The bulk modulus, longitudinal speed of sound and volume per atom reported here for 18 crystals that contain cadmium are calculated values. They were obtained with SevenNet, using SevenNet-l3i5. The mean atomic mass depends only on the chemical formula and is therefore not a result of the calculations.

```
crystal         structure  bulk modulus (GPa)  longitudinal speed of sound (km/s)  mean atomic mass (u)  volume per atom (Å³)
MgZnCd2O4            P3m1              103.96                                5.16                  47.3                14.640
ZnCd2Hg3Te3Se3         Cm               37.64                                2.87                 126.0                32.327
MgZnCdTe3            P3m1               36.26                                3.36                  97.5                33.451
Zn2Cd3Te5             R3m               37.09                                3.21                 110.6                33.619
CdSiN2               P3m1              138.15                                6.12                  42.1                12.337
ZnCd2Te3            I-4m2               37.65                                3.21                 112.2                34.025
MnCdTe2             I-42d               39.99                                3.29                 105.6                34.211
In2CdGeO6              R3              145.89                                5.64                  51.1                12.523
Cd2TeS             P4/mmm               61.61                                3.86                  96.1                24.991
Mg4Zn2CdO7           C2/m              154.16                                7.00                  32.3                10.463
MgZnCdO3               P1              109.72                                5.52                  41.7                13.771
SrHf2CdO6           Fm-3m              166.48                                5.97                  65.3                14.005
Mg3Zn4CdO8           R-3m              159.49                                6.40                  35.9                10.480
CdPb2Te3            P-3m1               40.62                                2.82                 151.6                33.106
Zn4CdGeO6              Cm               99.97                                4.87                  45.2                13.708
MgZnCd3Te5             Cm               36.10                                3.23                 106.5                34.588
Ca2ZnCdS4          P4/mmm               62.40                                5.30                  48.3                21.354
Cd3Sb2              Pn-3m               32.75                                2.67                 116.2                32.792
```

In general, a higher bulk modulus is accompanied by a higher longitudinal speed of sound. This trend is not followed by CdPb2Te3 and MgZnCdTe3. For CdPb2Te3, the bulk modulus is 40.62 GPa and the longitudinal speed of sound is 2.82 km/s, while for MgZnCdTe3 they are 36.26 GPa and 3.36 km/s. Thus the bulk modulus of CdPb2Te3 is higher, but its longitudinal speed of sound is lower. A further exception is found for ZnCd2Hg3Te3Se3 and MgZnCd3Te5: ZnCd2Hg3Te3Se3 has the higher bulk modulus of the two (37.64 GPa against 36.10 GPa), yet its longitudinal speed of sound (2.87 km/s) is lower than that of MgZnCd3Te5 (3.23 km/s). The mean bulk modulus amounts to 134.24 GPa for the 7 crystals that contain oxygen and to 50.93 GPa for all other crystals in the table.